# Table of change in volume per atom and maximum gap near the Fermi level for point defects in crystals that contain oxygen

The following 10 point defects in crystals that contain oxygen were calculated with PBE in CP2K 2026.2, and the table gives their change in volume per atom and maximum gap near the Fermi level.

```
crystal  crystal structure                                                              defect  change in volume (%)  max. gap near the Fermi level (eV)
LaNbO4              I4_1/a                                           Y-doped, cell of 24 atoms                 -3.44                                3.95
KScO2                 R-3m                                                            14.3% Hf                  0.31                                3.73
ZrHfO4               P-4m2                                                             6.25% F                  0.86                                3.44
YTaO4                 P2_1                                          Hf-doped, cell of 24 atoms                 -2.05                                3.41
Si3GeO8               P2/m                                           B-doped, cell of 48 atoms                  0.87                                3.17
NbVO5                 Pnma                                          Mo-doped, cell of 28 atoms                  1.90                                1.87
TaNbO5                  Pm                                          Ti-doped, cell of 28 atoms                 -0.69                                1.73
BaTiO3                Amm2                                                              25% Ni                 -2.26                                1.42
WO3                   Cmcm                   12.5% Ta, +2.4% biaxial strain in the (010) plane                 -0.05                                1.40
Ca4P2O                Fmmm  N-doped, +1.5% biaxial strain in the (110) plane, cell of 35 atoms                  0.58                                1.28
```

In this table the change in volume per atom is largest for Mo-doped NbVO5 and smallest for Y-doped LaNbO4, with values of 1.90 % and -3.44 %. No clear relation between the maximum gap near the Fermi level and the change in volume per atom is apparent in this table.